Change in volume per atom, distance to the site's neighbours and substitution energy of mercury-doped crystals

We report change in volume per atom, distance to the site's neighbours and substitution energy of 12 mercury-doped crystals, all computed with PBEsol using VASP.

```json
[
  {"crystal": "ScZnAlO4", "crystal structure": "R3m", "defect": "Hg-doped, cell of 28 atoms", "change in volume (%)": 4.5, "mean distance to neighbours (Å)": 2.15, "substitution energy (eV)": 8.62},
  {"crystal": "Cu2ZnSnSe4", "crystal structure": "I-42m", "defect": "Hg-doped, cell of 32 atoms", "change in volume (%)": 2.9, "mean distance to neighbours (Å)": 2.64, "substitution energy (eV)": 0.57},
  {"crystal": "AlGaO3", "crystal structure": "R-3", "defect": "Hg-doped, cell of 40 atoms", "change in volume (%)": 2.8, "mean distance to neighbours (Å)": 2.23, "substitution energy (eV)": 6.43},
  {"crystal": "Ag5IO6", "crystal structure": "R-3c", "defect": "Hg-doped, cell of 24 atoms", "change in volume (%)": 1.5, "mean distance to neighbours (Å)": 2.68, "substitution energy (eV)": -0.11},
  {"crystal": "ScIn3N4", "crystal structure": "Pm-3m", "defect": "Hg-doped, cell of 32 atoms", "change in volume (%)": 1.3, "mean distance to neighbours (Å)": 2.43, "substitution energy (eV)": 7.04},
  {"crystal": "GaAlAs2", "crystal structure": "P3m1", "defect": "Hg-doped, −0.8% biaxial strain in the (0001) plane, cell of 36 atoms", "change in volume (%)": 0.9, "mean distance to neighbours (Å)": 2.58, "substitution energy (eV)": 1.81},
  {"crystal": "Ga6Sb5As", "crystal structure": "Pmm2", "defect": "Hg-doped, cell of 24 atoms", "change in volume (%)": 0.8, "mean distance to neighbours (Å)": 2.73, "substitution energy (eV)": 0.76},
  {"crystal": "GaInSbAs", "crystal structure": "P3m1", "defect": "Hg-doped, cell of 36 atoms", "change in volume (%)": 0.8, "mean distance to neighbours (Å)": 2.71, "substitution energy (eV)": 0.90},
  {"crystal": "InN", "crystal structure": "wurtzite", "defect": "Hg-doped, cell of 36 atoms", "change in volume (%)": 0.6, "mean distance to neighbours (Å)": 2.27, "substitution energy (eV)": 3.31},
  {"crystal": "InAg6Sn", "crystal structure": "P4/mmm", "defect": "Hg-doped, cell of 32 atoms", "change in volume (%)": -0.1, "mean distance to neighbours (Å)": 2.93, "substitution energy (eV)": 0.25},
  {"crystal": "GaInP2", "crystal structure": "R3m", "defect": "Hg-doped, cell of 32 atoms", "change in volume (%)": -0.4, "mean distance to neighbours (Å)": 2.49, "substitution energy (eV)": 1.16},
  {"crystal": "Al3InSb3As", "crystal structure": "R3m", "defect": "Hg-doped, cell of 32 atoms", "change in volume (%)": -0.6, "mean distance to neighbours (Å)": 2.74, "substitution energy (eV)": 0.46}
]
```

Among these crystals, Hg-doped ScZnAlO4 shows the highest substitution energy and Hg-doped Ag5IO6 the lowest, with 8.62 eV and −0.11 eV. Substitution energy and distance to the site's neighbours tend to move in opposite directions across the table. The trend does not hold for Hg-doped Ga6Sb5As and Hg-doped Ag5IO6: with a higher substitution energy (0.76 eV against −0.11 eV), Hg-doped Ga6Sb5As has a larger distance to the site's neighbours (2.73 Å against 2.68 Å). The defects are neutral, and their energies refer to atoms exchanged with the pure elements.